Computed Debye temperature and shear modulus of crystals that contain sulfur

The table below lists Debye temperature and shear modulus for 13 crystals that contain sulfur, all calculated with SevenNet-0 in SevenNet 0.13.0.

| crystal | structure | elastic Debye temperature (K) | shear modulus (GPa) |
|---|---|---|---|
| CdHgS2 | P3m1 | 163.0 | 12 |
| ZnCd2HgS4 | Cm | 208.8 | 17 |
| ScTlS2 | P6_3/mmc | 205.1 | 17 |
| Mg4TeSeS2 | R3m | 274.5 | 17 |
| Pb2SeS | P-3m1 | 179.5 | 21 |
| GaCdCuS3 | Cc | 266.4 | 22 |
| GaCdCuS3 | Cm | 269.1 | 22 |
| Si2P2S | Cmc2_1 | 371.3 | 23 |
| Zn4CdS5 | I-4m2 | 306.9 | 27 |
| Li3AlGa2S5O | Cm | 391.0 | 28 |
| Ba4Zr2Hf2S11O | I4/mmm | 290.0 | 31 |
| Al3GaS6 | Cm | 414.0 | 33 |
| LaTiSO2 | P4/mmm | 423.4 | 54 |

Of all the crystals listed, LaTiSO2 has the highest Debye temperature (423.4 K) and CdHgS2 the lowest (163.0 K). Sorting by shear modulus mostly sorts by Debye temperature as well: crystals with a higher shear modulus generally show a higher Debye temperature. Pb2SeS goes against this: its shear modulus is higher than that of ZnCd2HgS4 (21 GPa against 17 GPa), yet its Debye temperature is lower (179.5 K against 208.8 K).